### Heat capacity at 300 K, longitudinal speed of sound, Grüneisen parameter and maximum zone-centre phonon frequency without LO shift in crystals of four elements

The table lists the heat capacity at 300 K, longitudinal speed of sound, Grüneisen parameter and maximum zone-centre phonon frequency without LO shift of 6 crystals of four elements, all calculated with PET-OMAD-S in UPET. We cannot tell from such calculations whether every crystal here can be made. A few of them exist only on paper.

| crystal | structure | isobaric heat capacity at 300 K (J/(K·mol of atoms)) | longitudinal speed of sound (km/s) | Grüneisen parameter at 300 K | max. phonon at Γ, no LO shift (cm⁻¹) |
|---|---|---|---|---|---|
| AlBAsN | R3m | 17 | 7.87 | 0.71 | 848 |
| Ba2HfTiO6 | Fm-3m | 21 | 6.40 | 1.81 | 771 |
| Al2GaAs2P | P3m1 | 22 | 5.64 | 0.50 | 417 |
| BeCdTeSe | Pmm2 | 23 | 3.98 | 0.86 | 467 |
| AlGaIn2Sb4 | P-42m | 24 | 3.74 | 0.02 | 294 |
| BaGaSnH | P3m1 | 20 | 3.56 | 1.30 | 1151 |

We find the highest maximum zone-centre phonon frequency without LO shift for BaGaSnH, at 1151 cm⁻¹, and the lowest maximum zone-centre phonon frequency without LO shift for AlGaIn2Sb4, at 294 cm⁻¹. Where the maximum zone-centre phonon frequency without LO shift is higher, the heat capacity at 300 K tends to be lower. The tendency fails for BeCdTeSe against Al2GaAs2P: the maximum zone-centre phonon frequency without LO shift of BeCdTeSe is higher (467 cm⁻¹ versus 417 cm⁻¹), and still its heat capacity at 300 K is higher (23 J/(K·mol of atoms) versus 22 J/(K·mol of atoms)). On average, the maximum zone-centre phonon frequency without LO shift is 520 cm⁻¹ for the 3 crystals that contain aluminium and 796 cm⁻¹ for the others.